## Calculated formation energy, mean nearest-neighbour distance and minimum direct gap of crystals of three elements

This report covers 15 crystals of three elements. Their formation energy, mean nearest-neighbour distance and minimum direct gap were obtained from HSE06 calculations carried out in VASP and are given in the following table.

| crystal | formation energy (eV/atom) | mean nearest-neighbour distance (Å) | minimum direct gap (eV) |
|---|---|---|---|
| CsNa2As (Heusler) | -0.32 | 3.34 | 1.19 |
| SnPb5Se6 (C2/m) | -0.58 | 3.05 | 0.56 |
| AuIrS2 (R-3m) | -0.49 | 2.32 | 2.58 |
| InCuSe2 (I-42d) | -0.60 | 2.49 | 0.85 |
| SnSiO4 (F-43m) | -2.12 | 1.66 | 5.00 |
| SrNiO2 (Cmcm) | -2.08 | 2.04 | 3.28 |
| NbCu3Se4 (I-42m) | -0.50 | 2.43 | 1.25 |
| RhSbS (P2_13) | -0.80 | 2.46 | 1.88 |
| MgPbP2 (I-42d) | -0.16 | 2.56 | 1.15 |
| ScRhTe (half-Heusler) | -1.37 | 2.71 | 1.07 |
| CaSn2O5 (C2/c) | -2.00 | 2.00 | 3.31 |
| ZnBeTe2 (Pmc2_1) | -0.53 | 2.50 | 2.72 |
| Li4IN (R-3m) | -0.70 | 2.15 | 2.92 |
| YInS2 (R3m) | -1.54 | 2.83 | 2.64 |
| MgHgS2 (P3m1) | -0.87 | 2.49 | 1.75 |

Among all entries, the mean nearest-neighbour distance is largest for CsNa2As, with 3.34 Å, and smallest for SnSiO4, with 1.66 Å. A larger mean nearest-neighbour distance is, for the most part, accompanied by a smaller minimum direct gap. The comparison of YInS2 with InCuSe2 runs against this tendency. Although the mean nearest-neighbour distance of YInS2 is larger, at 2.83 Å compared with 2.49 Å, its minimum direct gap of 2.64 eV is larger than the 0.85 eV of InCuSe2. The tendency is not followed by ZnBeTe2 and NbCu3Se4 either. For ZnBeTe2 the mean nearest-neighbour distance is 2.50 Å and for NbCu3Se4 it is 2.43 Å, so that ZnBeTe2 has the larger mean nearest-neighbour distance. Its minimum direct gap, however, is larger: 2.72 eV for ZnBeTe2 against 1.25 eV for NbCu3Se4.